We calculated the minimum direct gap, ionisation energy and electron affinity of 6 films that contain silver with HSE03, using VASP. The results are collected in the table. The crystal structures had been relaxed with PBEsol before these calculations.

```
crystal         crystal structure                     film  minimum direct gap (eV)  ionisation energy (eV)  electron affinity (eV)
TiAg4S4(100)                I-42m                   11.8 Å                    1.580                     6.1                    4.55
Ag6TeO6(11-20)                R-3                   10.3 Å                    1.307                     5.6                    4.45
Ag2Se(100)             P2_12_12_1                    9.0 Å                    1.897                     5.8                    4.07
AgCl(001)               rock salt                   13.6 Å                    3.699                     6.1                    3.90
Li3Ag2I5(110)                   –  10 Å, Ag at the surface                    2.622                     6.4                    3.74
AgHF2(11-20)                 R-3m                    9.3 Å                    3.490                     7.0                    3.51
```

There is a tendency for the electron affinity to be smaller when the minimum direct gap is larger. Compare TiAg4S4(100) with Ag6TeO6(11-20). The minimum direct gap of TiAg4S4(100) is larger (1.580 eV against 1.307 eV), while its electron affinity is larger (4.55 eV against 4.45 eV), contrary to the tendency. The electron affinity ranges from 3.51 eV for AgHF2(11-20) to 4.55 eV for TiAg4S4(100).